**Calculated density and lattice parameter a of crystals of space group P2 that contain silicon**

The table lists the density and lattice parameter a of 16 crystals of space group P2 that contain silicon. All values were calculated with SevenNet-0 in SevenNet.

| crystal | density (g/cm³) | a (Å) |
|---|---|---|
| SiGeSnS6 | 2.404 | 6.57 |
| ZrSiGeO6 | 2.829 | 5.34 |
| SiGeO4 | 3.281 | 5.62 |
| SiGeSnO6 | 3.307 | 5.38 |
| SnSiO4 | 3.529 | 5.23 |
| Si2GeSn3O12 | 3.731 | 5.21 |
| WSiGeO6 | 3.820 | 5.47 |
| SiGe2Sn3O12 | 3.941 | 5.21 |
| Zr2TiMoSi8 | 5.026 | 6.16 |
| ZrHfTiSiO8 | 5.322 | 5.41 |
| ZrHfSi2O8 | 5.444 | 5.28 |
| HfSi3O8 | 6.048 | 4.37 |
| Hf2TiMoSi8 | 6.701 | 6.12 |
| HfTiTa2Si8 | 7.492 | 4.84 |
| HfTaMoSi6 | 7.822 | 4.76 |
| WMoSi4 | 7.978 | 6.58 |

In this set, the lattice parameter a does not follow the density in any clear way. The mean lattice parameter a is 5.25 Å for the 10 crystals that contain oxygen. It is 5.84 Å for the remaining ones. The density hardly separates HfTaMoSi6 (7.822 g/cm³) from WMoSi4 (7.978 g/cm³). The lattice parameter a does, with 4.76 Å against 6.58 Å.